**Computed density of states near the Fermi level and substitution energy, point defects in crystals that contain tantalum**

For 8 point defects in crystals that contain tantalum, density of states near the Fermi level and substitution energy were calculated with r2SCAN, using the unnamed code. The results are collected below.

```
crystal    crystal structure                      defect  DOS within 0.4 eV of the Fermi level (states/eV per atom)  substitution energy (eV)
Ta2CN                 Cmc2_1   B-doped, cell of 32 atoms                                                      0.568                     3.692
TaNb3Al12               P2/m  Ni-doped, cell of 32 atoms                                                      0.299                     1.120
Ta5Si3                I4/mcm  In-doped, cell of 32 atoms                                                      0.318                     1.925
TaSi4C5                 P3m1  Sb-doped, cell of 40 atoms                                                      0.181                     3.346
TaB2                  P6/mmm   V-doped, cell of 24 atoms                                                      0.311                    −0.244
Ta2GaC              P6_3/mmc  Sn-doped, cell of 32 atoms                                                      0.352                     0.851
TaC                rock salt  Cr-doped, cell of 32 atoms                                                      0.316                     1.569
Ta2Nb4C3                  Cm   W-doped, cell of 27 atoms                                                      0.330                     0.701
```

Substitution energy and density of states near the Fermi level do not appear to be linked in any clear way here. B-doped Ta2CN has the highest substitution energy in the table (3.692 eV), and V-doped TaB2 has the lowest substitution energy (−0.244 eV). Defect energies are given for neutral defects, with atoms exchanged with the pure elements.